Change in volume per atom and distance to the site's neighbours in a set of point defects in crystals that contain arsenic

Listed below are 11 point defects in crystals that contain arsenic together with their change in volume per atom and distance to the site's neighbours, each obtained from a PET-OMAD-S calculation in UPET 0.3.1.

```
crystal,crystal structure,defect,change in volume (%),mean distance to neighbours (Å)
AlBAs2,R3m,"Si-doped, cell of 28 atoms",3.1,2.4286
GaAlAs2,Cm,"12.5% Se, −0.8% biaxial strain in the (100) plane",0.3,2.5464
AlInAsP,R3m,12.5% Sn,0.1,2.6021
Ga5Sb3As2,R3m,"Sn-doped, cell of 30 atoms",0.1,2.5826
Al5GaAs6,Pmm2,"Sn-doped, cell of 24 atoms",2.5,2.5920
In3AsP2,I4/mmm,"Si-doped, cell of 30 atoms",-1.3,2.4942
Ga3Sb2As,P3m1,"Cd-doped, cell of 24 atoms",1.2,2.6835
BaRu2As2,I4/mmm,"P-doped, cell of 25 atoms",-0.7,2.2956
AlGa2As2P,Pm,"Si-doped, cell of 24 atoms",1.1,2.3953
InAs,R-3m,"6.25% Sn, +0.8% biaxial strain in the (111) plane",0.1,2.8300
In6AsP5,P3m1,"Se-doped, cell of 36 atoms",1.0,2.7318
```

In this table the distance to the site's neighbours and the change in volume per atom vary without any obvious connection to one another.